We calculated the band gap and volume per atom of 7 crystals of 5 elements with PBEsol, using VASP, and list them in the following table.

```
crystal	band gap (eV)	volume per atom (Å³)
LaScTaNbO8 (P1)	3.49	12.235
Sc6Al3Ga2BN12 (P31m)	2.26	11.978
Ba2SrZr2Nb2O12 (R-3m)	2.14	14.241
Zn2Cd2Ge3SnO12 (R3)	1.63	11.046
AlGaIn2Sb2As2 (Pm)	0.00	28.575
Ba3Pd6Sb2AsP3 (Cm)	0.00	21.947
Y2Re4GeSnC2 (Amm2)	0.00	16.707
```

Across the table, a larger volume per atom generally occurs with a smaller band gap. LaScTaNbO8 runs against this trend: its volume per atom is larger than that of Zn2Cd2Ge3SnO12 (12.235 Å³ against 11.046 Å³), yet its band gap is larger (3.49 eV against 1.63 eV).